## Crystals that contain iron and their maximum atomic spin moment, formation energy and volume per atom

We look at the maximum atomic spin moment, formation energy and volume per atom of 12 crystals that contain iron. The numbers are calculated, not measured. The method is PBE+U, and the program is VASP. The column for mean atomic mass comes from the chemical formula alone.

| crystal | max. spin moment of an atom (μB) | mean atomic mass (u) | formation energy (eV/atom) | volume per atom (Å³) |
|---|---|---|---|---|
| Gd5In11Fe4Ni2 (Cmmm) | 7.04 | 108.64 | -0.24 | 21.5 |
| BiFeO3 (R3c) | 4.22 | 62.56 | -1.68 | 12.8 |
| GdFe12B6 (R-3m) | 6.99 | 46.96 | -0.29 | 10.3 |
| Sr6FeNi3O12 (R32) | 4.23 | 43.17 | -2.27 | 13.3 |
| Zr2Fe3CoO8 (C2/c) | 3.72 | 38.35 | -2.46 | 12.5 |
| Ba2Mg2FeF10 (C2/m) | 3.78 | 37.94 | -3.74 | 14.1 |
| RbK2Fe2O4 (Fdd2) | 4.19 | 37.71 | -1.59 | 17.4 |
| BaV2FeO7 (Pmn2_1) | 4.14 | 37.00 | -2.43 | 15.4 |
| NbFeO2F2 (Imma) | 3.77 | 36.46 | -2.58 | 12.5 |
| Mn2FeAs2O9 (I4cm) | 4.54 | 32.83 | -1.68 | 15.7 |
| LiZr2FeF11 (C2/m) | 3.79 | 30.28 | -3.71 | 14.2 |
| SrFeB3O7 (Cmme) | 4.29 | 23.99 | -2.77 | 9.5 |

The range of the maximum atomic spin moment runs from 3.72 μB for Zr2Fe3CoO8 to 7.04 μB for Gd5In11Fe4Ni2. The formation energy and the maximum atomic spin moment tend to go together. A higher formation energy mostly comes with a larger maximum atomic spin moment. An exception appears with Zr2Fe3CoO8 and LiZr2FeF11. Of the two, Zr2Fe3CoO8 has the higher formation energy: -2.46 eV/atom versus -3.71 eV/atom. Its maximum atomic spin moment, however, is smaller: 3.72 μB versus 3.79 μB. The mean maximum atomic spin moment is 4.14 μB for the 8 crystals that contain oxygen. It is 5.40 μB for the others.